For each of 9 crystals of space group R-3m that contain arsenic, we calculated the maximum zone-centre phonon frequency without LO shift, shear modulus and elastic constant C11 with PET-MAD-S 1.6, using UPET 0.3.1, and the results are collected in the table below.

| crystal | max. phonon at Γ, no LO shift (cm⁻¹) | shear modulus (GPa) | C11 (GPa) |
|---|---|---|---|
| CaAs2C | 1175.43 | 5.1 | 34.87 |
| Zr2Hf2AsC3 | 603.84 | 130.8 | 350.29 |
| NaAsF4 | 437.19 | 19.6 | 103.12 |
| MgAl2As2 | 420.97 | 34.3 | 120.45 |
| MgGa2As2 | 279.47 | 35.9 | 117.69 |
| MgIn2As2 | 225.59 | 25.6 | 91.65 |
| KSn2As2 | 203.07 | 18.1 | 68.46 |
| AgSn2As2 | 182.08 | 10.7 | 89.31 |
| Zn6Bi3As | 180.07 | 6.5 | 55.12 |

Zr2Hf2AsC3 stands out with the highest shear modulus in the table (130.8 GPa), while the lowest shear modulus belongs to CaAs2C (5.1 GPa). A higher elastic constant C11 and a higher shear modulus tend to go together in these crystals, even if not every crystal fits the pattern. Look at NaAsF4 and MgIn2As2 to see that the rule is not strict: NaAsF4 has a higher elastic constant C11 (103.12 GPa against 91.65 GPa), but a lower shear modulus (19.6 GPa against 25.6 GPa). Compare MgAl2As2 34.3 GPa, MgGa2As2 35.9 GPa, MgIn2As2 25.6 GPa. These crystals differ in one element only, taken from successive periods of the same group, yet the shear modulus does not move steadily one way.